The following table presents the band gap and layer spacing of 9 sheets that contain antimony, as calculated with r2SCAN+D3(BJ) using VASP 6.6.1.

| crystal | form | band gap (eV) | layer spacing (Å) |
|---|---|---|---|
| NbSbSe4 | 2 layers | 0.00 | 6.184 |
| GaSb | parallel, Sb over Sb | 0.00 | 9.547 |
| InSbTe2S | 2 layers | 0.00 | 9.876 |
| BiSb3Te3S3 | 2 layers | 0.51 | 9.972 |
| Sb4Te3Se3 | 3 layers | 0.29 | 10.079 |
| Bi3SbTe4S2 | 2 layers | 0.71 | 10.119 |
| BiSb3Te5Se | 2 layers | 0.59 | 10.329 |
| Bi5SbTe9 | 2 layers | 0.84 | 10.519 |
| BiSbTeSe2 | turned 180°, Se over Se | 1.03 | 10.915 |

The band gap and the layer spacing vary largely in the same direction: a larger band gap usually coincides with a larger layer spacing. BiSb3Te3S3 and Sb4Te3Se3 do not follow the tendency. The band gap is 0.51 eV for BiSb3Te3S3 and 0.29 eV for Sb4Te3Se3, so larger for BiSb3Te3S3, while the layer spacing of BiSb3Te3S3 (9.972 Å) is smaller than that of Sb4Te3Se3 (10.079 Å). On average, the layer spacing is 10.371 Å for the 5 crystals that contain bismuth and 8.921 Å for the others.